**Calculated elastic constant C44 and formation energy of crystals that contain cadmium**

The following table gives the calculated elastic constant C44 and formation energy for each of 7 crystals that contain cadmium. All values were obtained with PET-OMAD-S in UPET.

```
crystal             C44 (GPa)  formation energy (eV/atom)
Cd2HgSe3 (I-4m2)           22                       -0.44
Cd3Pb3B2C2 (P-6m2)         22                        1.19
Li4Al2CdPd (R3m)           24                       -0.37
LiCd (Fd-3m)               36                       -0.28
Sc6CdB2Sb (P4/mmm)         45                       -0.47
LiGaCdPt (F-43m)           47                       -0.50
LiMgCdPd (F-43m)           49                       -0.45
```

A general tendency may be observed here: the higher the formation energy, the lower, as a rule, the elastic constant C44. Consider, as a counterexample, LiCd and Cd2HgSe3. The formation energy is -0.28 eV/atom for LiCd and -0.44 eV/atom for Cd2HgSe3, whereas the elastic constant C44 is 36 GPa and 22 GPa, so the elastic constant C44 of LiCd is higher despite its higher formation energy. The formation energy ranges from -0.50 eV/atom for LiGaCdPt to 1.19 eV/atom for Cd3Pb3B2C2. Calculations of this kind leave open whether every one of these crystals can be made, and some of them exist only on paper.